Calculated formation energy, band gap and mean nearest-neighbour distance for crystals that contain gallium

The table below lists the formation energy, band gap and mean nearest-neighbour distance of 8 crystals that contain gallium. All values were calculated with optB88-vdW in SIESTA 5.4.2.

```
crystal,formation energy (eV/atom),band gap (eV),mean nearest-neighbour distance (Å)
AlGaCu6 (Pmm2),-0.1405,0.0,2.5884
Ga4Te5Se (R-3m),-0.2207,0.0,2.8286
La2GaCo2As (Imm2),-0.5921,0.0,2.6267
AlGaInSb3 (P3m1),-0.1471,0.0,2.7407
Ga2CO (P3m1),-0.5596,0.0,2.0006
Ga4As3P (Amm2),-0.3632,0.2,2.4568
ScGaIn2O6 (R3),-2.4379,2.1,2.0506
NbGaO4 (P-4m2),-2.5061,2.2,1.9511
```

Of all the crystals in the table, AlGaCu6 has the highest formation energy, at -0.1405 eV/atom, and NbGaO4 has the lowest formation energy, at -2.5061 eV/atom. Comparing any two crystals in the table, the one with the higher formation energy will usually have the smaller band gap. This is a general pattern rather than a rule without exceptions. We can see an exception when we compare Ga4As3P with La2GaCo2As. Ga4As3P has the higher formation energy (-0.3632 eV/atom against -0.5921 eV/atom), and yet its band gap of 0.2 eV is larger than the 0.0 eV of La2GaCo2As. Taking the mean formation energy over the 3 crystals that contain oxygen gives -1.8345 eV/atom. For the remaining crystals, the mean is -0.2927 eV/atom.